## Table of density, Poisson's ratio and transverse speed of sound for crystals that contain mercury

The table lists the density, Poisson's ratio and transverse speed of sound of 6 crystals that contain mercury, all calculated with PBE in VASP.

| crystal | structure | density (g/cm³) | Poisson's ratio | transverse speed of sound (km/s) |
|---|---|---|---|---|
| HgAl2Se4 | spinel | 5.693 | 0.325 | 2.08 |
| ZnCdHgTe3 | P3m1 | 6.169 | 0.325 | 1.53 |
| MgHgTe2 | P3m1 | 5.586 | 0.340 | 1.47 |
| Zn2CdHg3S6 | P3m1 | 5.866 | 0.347 | 1.79 |
| CsHgSb | P6_3/mmc | 5.942 | 0.262 | 1.35 |
| MgCd2HgSe4 | Pmm2 | 5.427 | 0.348 | 1.66 |

The highest Poisson's ratio belongs to MgCd2HgSe4 (0.348), the lowest Poisson's ratio to CsHgSb (0.262). The Poisson's ratio and the density tend to move in opposite directions: a higher Poisson's ratio usually comes with a lower density.

Compare ZnCdHgTe3 with CsHgSb: a higher Poisson's ratio for ZnCdHgTe3 (0.325 against 0.262) comes with a higher density (6.169 g/cm³ against 5.942 g/cm³). The 3 crystals that contain cadmium have a mean Poisson's ratio of 0.340, the others one of 0.309.